## Results for sheets that contain selenium: electron affinity and band gap

Using VASP with r2SCAN, we obtained the electron affinity and band gap of 10 sheets that contain selenium, listed in the table below. All crystals entered the calculations in structures previously relaxed with PBE+D3(BJ).

| crystal | form | electron affinity (eV) | band gap (eV) |
|---|---|---|---|
| GaSe | 3 layers | 3.877 | 1.70 |
| MoSe2 | turned 180°, Se over Se | 3.947 | 1.55 |
| Sb4Te5Se | 2 layers | 4.268 | 0.52 |
| InSe | turned 180°, Se over a hollow | 4.497 | 1.38 |
| BiSb3Te2Se4 | single layer | 4.565 | 1.16 |
| Y2Se3 | 3 layers | 4.747 | 2.08 |
| HfSe2 | 3 layers | 5.069 | 0.70 |
| ZrSe2 | 2 layers | 5.255 | 0.58 |
| Hf2TiSe6 | single layer | 5.340 | 0.22 |
| TiSn2Se6 | single layer | 5.776 | 0.00 |

The electron affinity is largest for TiSn2Se6 at 5.776 eV and smallest for GaSe at 3.877 eV. Crystals with a larger electron affinity mostly have a smaller band gap. Compare Y2Se3 and Sb4Te5Se: the electron affinity is 4.747 eV for Y2Se3 and 4.268 eV for Sb4Te5Se, while the band gap is 2.08 eV and 0.52 eV. Against the tendency, the band gap of Y2Se3 is larger.